Calculated with HSEsol+SOC in the unnamed code, the lattice parameter c and volume per atom of 6 crystals of space group Pmmm are collected in the table below.

| crystal | c (Å) | volume per atom (Å³) |
|---|---|---|
| Ni5Cu4Pd3Sn4 | 7.671 | 13.541 |
| CuPd2Sn | 7.900 | 14.982 |
| Ni7Cu4PdSn4 | 7.632 | 12.927 |
| Ni2CuSn | 7.550 | 12.624 |
| NiCu2Pd3Sn2 | 7.724 | 14.400 |
| VPdPt | 8.216 | 13.730 |

Where the volume per atom is larger, the lattice parameter c tends to be larger too. CuPd2Sn and VPdPt go against this tendency. The volume per atom of CuPd2Sn is larger (14.982 Å³ against 13.730 Å³), but its lattice parameter c is smaller (7.900 Å against 8.216 Å). Volume per atom ranges from 12.624 Å³ for Ni2CuSn to 14.982 Å³ for CuPd2Sn.